## Lattice parameter a and Young's modulus of crystals of space group P6/mmm that contain platinum

The lattice parameter a and Young's modulus of 9 crystals of space group P6/mmm that contain platinum were calculated with PET-OMat-S. The program was UPET. The results are in the table.

| crystal | a (Å) | Young's modulus (GPa) |
|---|---|---|
| LuPt5 | 5.2972 | 186.2 |
| La2Pt3Ru3B4 | 5.7207 | 216.4 |
| Li2Pt | 4.1727 | 80.0 |
| YbPt5 | 5.3126 | 199.7 |
| CaAg3Pt2 | 5.4770 | 108.0 |
| GdPt5 | 5.3663 | 202.0 |
| ThPt5 | 5.4027 | 200.1 |
| LaCu3Pt2 | 5.2667 | 125.3 |
| Ce2Pt3Ru3B4 | 5.6935 | 221.0 |

The lattice parameter a ranges from 4.1727 Å for Li2Pt to 5.7207 Å for La2Pt3Ru3B4. There is a trend. A higher Young's modulus tends to go with a larger lattice parameter a. Compare YbPt5 and CaAg3Pt2. The Young's modulus is higher for YbPt5, 199.7 GPa against 108.0 GPa. Still, the lattice parameter a of YbPt5 is smaller, 5.3126 Å against 5.4770 Å.